The table lists the Fermi velocity and density of states near the Fermi level of 8 crystals that contain aluminium, calculated at the LDA level with FLEUR MaX-R8.1. All calculations were performed on structures previously relaxed at the PBEsol level. The mean atomic mass is not a computed quantity but follows directly from the chemical formula.

```
crystal   structure  mean Fermi velocity (×10⁵ m/s)  mean atomic mass (u)  DOS within 0.2 eV of the Fermi level (states/eV per atom)
AlCoCu         Pmmm                           4.695                    50                                                        0.6
Al3Ni          R-3m                           6.927                    35                                                        0.3
TiAlPtW        P4mm                           3.436                   113                                                        0.8
TiAl2W         Pmmm                           4.158                    71                                                        0.5
AlNiCu2       F-43m                           8.320                    53                                                        0.4
TaAl         P4/mmm                           6.052                   104                                                        0.4
AlCu         P4/mmm                           9.298                    45                                                        0.3
AlCuAgPt      F-43m                          10.771                    98                                                        0.3
```

- In general, the Fermi velocity is lower where the density of states near the Fermi level is higher, although the relation is not strict.
- One departure from the trend concerns AlCoCu and TiAl2W: the density of states near the Fermi level of AlCoCu is higher (0.6 states/eV per atom versus 0.5 states/eV per atom), yet its Fermi velocity (4.695 ×10⁵ m/s) is higher than that of TiAl2W (4.158 ×10⁵ m/s).
- The Fermi velocity ranges from 3.436 ×10⁵ m/s for TiAlPtW to 10.771 ×10⁵ m/s for AlCuAgPt.